Table of ionisation energy, mean nearest-neighbour distance, surface energy and electron affinity for films that contain antimony

Values of ionisation energy, mean nearest-neighbour distance, surface energy and electron affinity for 6 films that contain antimony. They were calculated in GPAW 26.7.0 with PBE.

```
crystal              crystal structure    film  ionisation energy (eV)  mean nearest-neighbour distance (Å)  surface energy (J/m²)  electron affinity (eV)
Al6SbAs4P(010)                      Cm   6.1 Å                     5.1                               2.4546                   0.75                     5.0
GaIn2Sb2As(010)                   Imm2  20.2 Å                     4.5                               2.6613                   0.38                     4.5
GaIn2SbAs2(010)                   Imm2  13.1 Å                     4.6                               2.5931                   0.47                     4.1
AlGa2SbAs2(100)                  I-4m2   8.4 Å                     4.8                               2.5116                   0.54                     4.0
AlGa3SbAs3(11-20)                 P3m1  10.3 Å                     4.9                               2.4961                   0.45                     4.0
Al3Ga3Bi2SbAs3(010)                 Cm  12.8 Å                     4.5                               2.5512                   0.38                     3.9
```

There is a tendency here. Crystals with a higher surface energy usually have a higher ionisation energy. An example that breaks the trend is GaIn2SbAs2(010), whose surface energy of 0.47 J/m² is higher than the 0.45 J/m² of AlGa3SbAs3(11-20), but whose ionisation energy of 4.6 eV is lower than the 4.9 eV of AlGa3SbAs3(11-20).